## Worked example: density and volume per atom for crystals of two elements

The density and volume per atom of 9 crystals of two elements are given below. These values come from calculations with LDA in the unnamed code. The calculations do not produce the mean atomic mass. That value is fixed by the composition of each crystal.

| crystal | mean atomic mass (u) | density (g/cm³) | volume per atom (Å³) |
|---|---|---|---|
| RhBi (NiAs type) | 156 | 12.9 | 20.15 |
| TaCd (R-3m) | 147 | 13.6 | 17.94 |
| NaAg (rock salt) | 65 | 4.5 | 23.95 |
| YS (rock salt) | 60 | 5.1 | 19.87 |
| AlAs (zinc blende) | 51 | 3.8 | 22.29 |
| RuB2 (Pmmn) | 41 | 7.8 | 8.68 |
| CuO (C2/c) | 40 | 6.4 | 10.27 |
| SiO2 (P4_12_12) | 20 | 2.4 | 14.06 |
| CO2 (Pnnm) | 15 | 3.0 | 8.18 |

For NaAg the volume per atom is 23.95 Å³, the largest value in the table. For CO2 it is 8.18 Å³, the smallest value. The mean atomic mass and the volume per atom go roughly hand in hand here. A higher mean atomic mass generally comes with a larger volume per atom.

An example against the trend is TaCd compared with AlAs. With 147 u against 51 u, TaCd has the higher mean atomic mass. Its volume per atom, however, is smaller: 17.94 Å³ against 22.29 Å³. Likewise, RhBi does not follow the tendency when set beside NaAg. Its mean atomic mass of 156 u is higher than the 65 u of NaAg. Its volume per atom of 20.15 Å³ is nevertheless smaller than the 23.95 Å³ of NaAg. We now average the volume per atom over two groups. For the 3 crystals that contain oxygen, the mean is 10.84 Å³. For all others it is 18.81 Å³.